### Calculated effective hole mass and formation energy of crystals that contain tellurium

For 10 crystals that contain tellurium, the table lists effective hole mass and formation energy as calculated at the PBEsol+D3 level in SIESTA 5.4.2.

```
crystal,structure,hole mass (mₑ),formation energy (eV/atom)
GaAg2BTeSe3,P1,0.24,-0.1738
ZnCd2Te3,Pm,0.19,-0.2377
Zn2TeSe,P3m1,0.22,-0.3386
In2HgTe4,I-4,0.11,-0.2744
Al3InHg2Te8,C2,0.21,-0.3196
Mg4TeS3,P3m1,0.46,-1.3275
AlGaCu2Te4,I-4,0.19,-0.1562
Zn2TeSe,Pmn2_1,0.24,-0.3596
Al2TeSe,R3m,0.31,-0.4659
GaAg2BTe4,I-4,0.21,0.0371
```

On the whole, the formation energy falls as the effective hole mass rises, though not for every pair. The tendency does not hold for GaAg2BTe4 and In2HgTe4. Although GaAg2BTe4 has the larger effective hole mass, 0.21 mₑ compared with 0.11 mₑ, its formation energy of 0.0371 eV/atom is higher than the −0.2744 eV/atom of In2HgTe4.

There is a further exception in my results. For GaAg2BTeSe3 I obtain an effective hole mass of 0.24 mₑ and a formation energy of −0.1738 eV/atom, whereas for Al3InHg2Te8 the values are 0.21 mₑ and −0.3196 eV/atom. So GaAg2BTeSe3 has the larger effective hole mass, yet its formation energy is higher than that of Al3InHg2Te8. I find a mean formation energy of −0.0976 eV/atom for the 3 crystals that contain gallium and of −0.4748 eV/atom for the remainder.

Calculations of this kind do not show whether all of these crystals can be made, and some of them exist only on paper.